Calculated values of outward shift of the neighbours, defect formation energy and maximum shift of a host atom for point defects in crystals that contain arsenic

Using SevenNet-l3i5 in SevenNet, we calculate the outward shift of the neighbours, defect formation energy and maximum shift of a host atom for each of 6 point defects in crystals that contain arsenic. The table shows the values.

| crystal | crystal structure | defect | mean outward shift of neighbours (Å) | defect formation energy (eV) | max. shift of a host atom (Å) |
|---|---|---|---|---|---|
| Ga6SbAs5 | Cm | Sb-on-As antisite (site 3 of 5), cell of 24 atoms | 0.1 | 0.5 | 0.14 |
| AlGa3Sb2As2 | Pmm2 | As-on-Ga antisite (site 3 of 3), cell of 32 atoms | 0.1 | 1.1 | 0.08 |
| Ga2AsP | Cmm2 | As-on-P antisite (site 2 of 2), cell of 32 atoms | 0.1 | 0.1 | 0.08 |
| Al3SbAs2 | I-4m2 | Al vacancy (next to 4 As), cell of 53 atoms | -0.2 | 1.8 | 0.17 |
| Al3InAs3P | Amm2 | As-on-In antisite, cell of 32 atoms | -0.1 | 1.1 | 0.10 |
| Ga3B4As7 | R3m | Ga-on-B antisite (site 3 of 4), cell of 42 atoms | 0.3 | -0.5 | 0.31 |

- Of all entries, the Al vacancy in Al3SbAs2 shows the highest defect formation energy (1.8 eV) and the Ga-on-B antisite in Ga3B4As7 the lowest defect formation energy (-0.5 eV).
- We see defect formation energy and outward shift of the neighbours move in opposite directions in most rows: a crystal with a higher defect formation energy usually has a smaller outward shift of the neighbours.
- The mean defect formation energy comes to 1.3 eV for the 3 crystals that contain aluminium and to 0.0 eV for the others.

All defects here are neutral. Their energies assume that atoms are exchanged with the pure elements.